We calculated the density and volume per atom of 10 crystals that contain tin with PBEsol. The calculations were run in VASP. The results are in the table. The mean atomic mass follows from the formula alone. It is not a result of the calculations.

| crystal | structure | density (g/cm³) | volume per atom (Å³) | mean atomic mass (u) |
|---|---|---|---|---|
| Ni2CuSn | Ama2 | 9.70 | 12.82 | 74.91 |
| Cu2AuPdSn4 | Pmm2 | 9.51 | 19.77 | 113.17 |
| CoNi3Cu2Sn6 | P-3m1 | 8.67 | 17.16 | 89.53 |
| TaGeSn2O8 | Pmm2 | 7.73 | 11.08 | 51.58 |
| GeSn5C4 | Imm2 | 6.62 | 17.91 | 71.42 |
| SrCaHgSn | I-4m2 | 6.36 | 29.17 | 111.75 |
| SiGe6Sn5 | P3m1 | 5.37 | 27.24 | 88.12 |
| Ge9Sn | Imm2 | 5.37 | 23.89 | 77.24 |
| ZnSnSbP | Cc | 5.32 | 26.28 | 84.21 |
| Si7Sn9 | P3m1 | 4.74 | 27.67 | 79.06 |

Ni2CuSn has the highest density in the table, at 9.70 g/cm³. Si7Sn9 has the lowest density, at 4.74 g/cm³. There is a trend in the table. Crystals with a larger volume per atom tend to have a lower density.

SrCaHgSn and ZnSnSbP go against this trend. The volume per atom of SrCaHgSn is larger (29.17 Å³ against 26.28 Å³). But its density is higher (6.36 g/cm³ against 5.32 g/cm³). For SrCaHgSn the mean atomic mass is 111.75 u. For ZnSnSbP it is only 84.21 u. This difference makes SrCaHgSn denser, even though its volume per atom is larger. Cu2AuPdSn4 and TaGeSn2O8 do not follow the trend either. The density of Cu2AuPdSn4 (9.51 g/cm³) is higher than the density of TaGeSn2O8 (7.73 g/cm³). This is even though the volume per atom of Cu2AuPdSn4 (19.77 Å³) is larger than that of TaGeSn2O8 (11.08 Å³). Cu2AuPdSn4 has the larger volume per atom, but it is still denser than TaGeSn2O8. The reason is that its atoms are heavier on average. The mean atomic mass is 113.17 u for Cu2AuPdSn4 and 51.58 u for TaGeSn2O8. Taking only the 3 crystals that contain copper, the mean density is 9.29 g/cm³. Taking all the others, it is 5.93 g/cm³.